# Net spin moments per atom for crystals that contain oxygen

For 9 crystals that contain oxygen, the net spin moments per atom below were calculated with PBEsol using SIESTA 5.4.2. All calculations use structures relaxed earlier with PBE. Mean atomic mass is derived from composition and is not a calculated result.

| crystal | net moment per atom (μB) | mean atomic mass (u) |
|---|---|---|
| TiBO3 (R-3c) | 0.200 | 21 |
| NaLiTiCoO4 (Cm) | 0.375 | 25 |
| MgNiO2 (R-3m) | 0.500 | 29 |
| MgCr4FeO8 (Imm2) | 0.286 | 30 |
| CaTi4Cu3O12 (Im-3) | 0.145 | 31 |
| KRuO4 (I4_1/a) | 0.166 | 34 |
| ZnFeNiO4 (Imma) | 0.002 | 35 |
| TaNbV2O8 (Immm) | 0.325 | 42 |
| Ba4FeNiO8 (Pc) | 0.429 | 57 |

In this table, the mean atomic mass does not follow the net spin moment per atom in any clear way. The net spin moment per atom is largest for MgNiO2 and smallest for ZnFeNiO4, at 0.500 μB and 0.002 μB.